**Results for point defects in crystals that contain indium: change in volume per atom and distance to the site's neighbours**

The following table holds the change in volume per atom and distance to the site's neighbours of 14 point defects in crystals that contain indium. All values come from calculations with PBE in VASP.

| crystal | crystal structure | defect | change in volume (%) | mean distance to neighbours (Å) |
|---|---|---|---|---|
| AlInAs2 | R3m | 12.5% Sn | 3.07 | 2.7071 |
| InN | wurtzite | 25% Sn | 2.07 | 2.1774 |
| AlIn3O6 | R3 | Zn-doped, cell of 40 atoms | 1.60 | 2.1126 |
| InP3 | R-3m | 4.17% As | 0.63 | 2.3507 |
| LaIn3 | Cu3Au type | 16.7% Sb | 0.61 | 3.3986 |
| AlGa2InSb4 | Pmm2 | Si-doped, cell of 32 atoms | 0.41 | 2.6609 |
| Sc3InN4 | Pmmm | Cd-doped, cell of 32 atoms | 0.35 | 2.3773 |
| InAlSb2 | P3m1 | Si-doped, −1.2% biaxial strain in the (0001) plane, cell of 36 atoms | 0.10 | 2.6896 |
| GaInAsP | P3m1 | 12.5% Si | -0.15 | 2.4729 |
| In4SbAs3 | Amm2 | 16.7% Si | -0.81 | 2.6172 |
| AlGaInN3 | Cm | Ge-doped, cell of 36 atoms | -1.26 | 1.9075 |
| ScGa2InO6 | R3 | Si-doped, cell of 40 atoms | -1.27 | 1.8732 |
| GaInSb2 | P3m1 | 5.56% Si | -1.69 | 2.5346 |
| In4Sb3P | P-43m | Zn-doped, cell of 32 atoms | -1.70 | 2.6252 |

Among the crystals, AlInAs2 with 12.5% Sn reaches the largest change in volume per atom with 3.07 %, while Zn-doped In4Sb3P shows the smallest change in volume per atom with -1.70 %. Comparing the distance to the site's neighbours with the change in volume per atom, we see no consistent pattern. Si-doped AlGa2InSb4 and Zn-doped In4Sb3P have nearly the same distance to the site's neighbours (2.6609 Å and 2.6252 Å), but clearly different values of the change in volume per atom (0.41 % and -1.70 %). Averaging over the 5 crystals that contain gallium, we obtain a change in volume per atom of -0.79 %. The remaining crystals average 0.66 %.